Here we report the distance to the site's neighbours, substitution energy and change in volume per atom for 13 phosphorus-doped crystals that contain sulfur, all calculated with PBE+D3(BJ) using VASP.

```
crystal     crystal structure                                                                defect  mean distance to neighbours (Å)  substitution energy (eV)  change in volume (%)
TaWS4                   P-6m2                                             P-doped, cell of 24 atoms                           2.4539                       2.2                 -0.10
VSeS                   P6_3mc                                             P-doped, cell of 24 atoms                           2.3407                       1.4                 -0.62
W3MoS8                   Pmm2                                             P-doped, cell of 24 atoms                           2.4171                       1.8                 -0.85
MoTeS                   P-3m1   P-doped, −0.8% biaxial strain in the (0001) plane, cell of 24 atoms                           2.4013                       1.4                 -0.94
ZrMoS4                  P-6m2                                             P-doped, cell of 24 atoms                           2.4537                       1.5                 -0.96
Nb2Mo2Se7S               P3m1                                             P-doped, cell of 36 atoms                           2.4138                       1.2                 -0.99
Hf3Se2S4                P-3m1                                             P-doped, cell of 36 atoms                           2.5579                       2.1                 -1.43
WSnSeS3                  P3m1                                             P-doped, cell of 24 atoms                           2.4541                       1.1                 -1.61
WMoTe2S2                 P3m1                                             P-doped, cell of 36 atoms                           2.4452                      -0.1                 -1.64
HfSn3Se6S2               P3m1                                             P-doped, cell of 36 atoms                           2.5685                       2.1                 -1.85
ZrTiS4                  P-3m1                                             P-doped, cell of 24 atoms                           2.5808                       2.5                 -1.95
SnSeS                  P6_3mc  P-doped, +0.75% biaxial strain in the (0001) plane, cell of 24 atoms                           2.6111                       1.9                 -1.99
TiSnS4                  P-3m1   P-doped, −0.8% biaxial strain in the (0001) plane, cell of 24 atoms                           2.4620                       2.1                 -2.31
```

P-doped SnSeS has the largest distance to the site's neighbours in the table, at 2.6111 Å, and P-doped VSeS has the smallest, at 2.3407 Å. The change in volume per atom and the distance to the site's neighbours tend to move in opposite directions: a larger change in volume per atom usually comes with a smaller distance to the site's neighbours. P-doped TaWS4 and P-doped Nb2Mo2Se7S run against this tendency: P-doped TaWS4 has the larger change in volume per atom (-0.10 % against -0.99 %), yet its distance to the site's neighbours is larger (2.4539 Å against 2.4138 Å).